Calculations with SevenNet-l3i5 in SevenNet gave the mean nearest-neighbour distance, density, minimum optical phonon frequency and maximum zone-centre phonon frequency without LO shift listed here for 9 crystals of three elements.

```
crystal,structure,mean nearest-neighbour distance (Å),density (g/cm³),min. optical phonon at Γ (cm⁻¹),"max. phonon at Γ, no LO shift (cm⁻¹)"
CaGaC,P4/nmm,2.1207,3.72,77,696.1
NaSmO2,P6_3/mmc,2.2006,4.58,-61,579.1
ReMoS6,P4/m,2.2263,4.66,-133,385.4
BSbO4,I4_1/amd,1.5917,5.86,167,915.1
Al5CuPt,Cm,2.5933,6.11,67,362.0
Zr4HfO10,R-3m,2.2151,6.90,68,608.2
Mo2GeSn,P3m1,2.6308,7.70,107,264.2
Ni3Cu3Sn2,R-3m,2.5487,9.16,29,226.5
InAuO,P4/mmm,2.3368,10.67,-74,188.4
```

A higher maximum zone-centre phonon frequency without LO shift tended to go with a lower density. This did not hold for BSbO4 and NaSmO2. BSbO4 had a higher maximum zone-centre phonon frequency without LO shift (915.1 cm⁻¹, against 579.1 cm⁻¹ for NaSmO2), and yet its density was higher: 5.86 g/cm³ against 4.58 g/cm³. A further exception appeared when Zr4HfO10 was compared with ReMoS6. Despite the higher maximum zone-centre phonon frequency without LO shift of Zr4HfO10 (608.2 cm⁻¹, against 385.4 cm⁻¹ for ReMoS6), the density of Zr4HfO10 came out higher: 6.90 g/cm³ for Zr4HfO10 and 4.66 g/cm³ for ReMoS6. The lowest density in the table belonged to CaGaC (3.72 g/cm³), the highest to InAuO (10.67 g/cm³).

In the phonon table, negative frequencies stood for imaginary ones, which meant that the structure was not stable in this form.